# Calculated density, minimum direct gap and effective hole mass for crystals that contain phosphorus

Here are 15 crystals that contain phosphorus. The density, minimum direct gap and effective hole mass in each row come from r2SCAN+D4 calculations run in VASP.

```
crystal,structure,density (g/cm³),minimum direct gap (eV),hole mass (mₑ)
MgSiP2,Pna2_1,2.294,2.3,0.475
AlP,wurtzite,2.370,3.0,0.466
AlP,zinc blende,2.370,4.0,0.368
BP,zinc blende,3.013,3.7,0.267
Al4PN3,Cm,3.015,0.9,0.398
Al2AsP,R3m,3.096,2.6,0.309
Al4As3P,Amm2,3.426,1.7,0.289
AlB2AsP2,I-4m2,3.434,0.9,0.286
Al2Ga3P5,R3m,3.448,2.3,0.286
Al2SbP,P3m1,3.506,0.7,0.281
Al5GaAs5P,Cm,3.803,2.1,0.259
Al2GaAs2P,Imm2,3.872,2.1,0.260
GaP,wurtzite,4.178,1.8,0.285
AlInAsP,Pmm2,4.299,1.6,0.230
B2SbP,R3m,4.930,1.7,0.241
```

Crystals with a higher density mostly have a smaller effective hole mass. AlB2AsP2 and BP go against this. AlB2AsP2 has the higher density, 3.434 g/cm³ to 3.013 g/cm³, while its effective hole mass of 0.286 mₑ is larger than the 0.267 mₑ of BP. If we group by whether the crystals contain arsenic, the 6 that do average 0.272 mₑ in effective hole mass, and the others 0.341 mₑ.